Calculated bulk modulus, Poisson's ratio, Young's modulus and longitudinal speed of sound of crystals of space group Amm2

The table lists the bulk modulus, Poisson's ratio, Young's modulus and longitudinal speed of sound of 10 crystals of space group Amm2, as calculated with MACE-MPA-0 in MACE.

| crystal | bulk modulus (GPa) | Poisson's ratio | Young's modulus (GPa) | longitudinal speed of sound (km/s) |
|---|---|---|---|---|
| Hf2Co3Si3Ge | 163.08 | 0.35 | 150.08 | 5.1 |
| SnPbBi2Cl2O4 | 48.68 | 0.35 | 43.49 | 3.1 |
| FeCo2Mo3B3 | 311.72 | 0.32 | 331.40 | 7.3 |
| Ni5PdGe3 | 161.46 | 0.37 | 130.18 | 5.0 |
| W2Mo2Si5Ge3 | 225.00 | 0.21 | 397.64 | 7.1 |
| KScNb2O6 | 137.15 | 0.32 | 145.06 | 6.8 |
| NiPdGe | 151.59 | 0.37 | 116.26 | 4.7 |
| Al3CoNi4Si2 | 181.64 | 0.37 | 143.65 | 6.4 |
| Fe3CoNiPt | 177.62 | 0.33 | 186.06 | 5.0 |
| TaCr2CN2 | 260.15 | 0.28 | 350.08 | 6.7 |

The highest Young's modulus in the table is found for W2Mo2Si5Ge3 (397.64 GPa), the lowest for SnPbBi2Cl2O4 (43.49 GPa). In general, the Poisson's ratio is lower where the Young's modulus is higher. Not all crystals follow this pattern. For Al3CoNi4Si2, the Young's modulus is 143.65 GPa and thus higher than the 43.49 GPa of SnPbBi2Cl2O4, while the Poisson's ratio of Al3CoNi4Si2 (0.37) is higher than that of SnPbBi2Cl2O4 (0.35).